We calculated the formation energy and mean nearest-neighbour distance of 10 crystals of space group Pmmm with PET-OMat-S, running the calculations in UPET. The table gathers the results. Unlike the other values, the mean atomic mass is simply worked out from the formula of each crystal.

```
crystal      mean atomic mass (u)  formation energy (eV/atom)  mean nearest-neighbour distance (Å)
MnCoPt2                       126                     -0.2298                                 2.68
Cs2Sn2I3Br3                   112                     -1.2136                                 3.26
Sn3PbTeSe2S                   110                     -0.4162                                 3.01
Cd2Ge2Te3Se                   104                     -0.1976                                 2.95
TiAlCoIr                       82                     -0.7305                                 2.59
HfTi3                          81                      0.0746                                 2.87
Ge4TeSe2S                      76                     -0.1472                                 2.80
MnCoNiPd                       70                     -0.0379                                 2.59
Ti3MoSi4                       44                     -0.4266                                 2.57
NbCr5C6                        35                      0.0730                                 2.04
```

For mean nearest-neighbour distance, the table runs from 2.04 Å for NbCr5C6 up to 3.26 Å for Cs2Sn2I3Br3. Sort the rows by mean atomic mass and the mean nearest-neighbour distance mostly climbs along with it, so a higher mean atomic mass usually means a larger mean nearest-neighbour distance. Not every pair follows this rule. MnCoPt2 has a higher mean atomic mass than Cd2Ge2Te3Se (126 u against 104 u), yet its mean nearest-neighbour distance is smaller: 2.68 Å against 2.95 Å.